For 7 films that contain niobium I calculated the work function and density of states near the Fermi level with WC, using Quantum ESPRESSO. The results are in the table. The structures were not relaxed in these runs, as that had already been done with PBEsol.

```
crystal         crystal structure                     film  work function (eV)  DOS within 0.2 eV of the Fermi level (states/eV per atom)
TaNb2Ru4W(010)                  –   12 Å, W at the surface               4.847                                                      0.816
TaNb3Ru4(010)                   –  12 Å, Nb at the surface               4.460                                                      0.870
TiNbC2(110)                P4/mmm                    8.8 Å               3.937                                                      0.231
Hf4Nb2Si3(100)                  –  10 Å, Nb at the surface               3.700                                                      0.956
Ti2NbN3(110)               I4/mmm                    8.6 Å               2.963                                                      0.475
NbC(110)                rock salt                   11.0 Å               3.937                                                      0.384
TiNbO4(100)                 I-4m2                    7.8 Å               3.811                                                      0.184
```

In this table the density of states near the Fermi level and the work function showed no clear relation. Averaged over the 3 crystals that contain titanium, the density of states near the Fermi level was 0.297 states/eV per atom. For the others the mean was 0.756 states/eV per atom.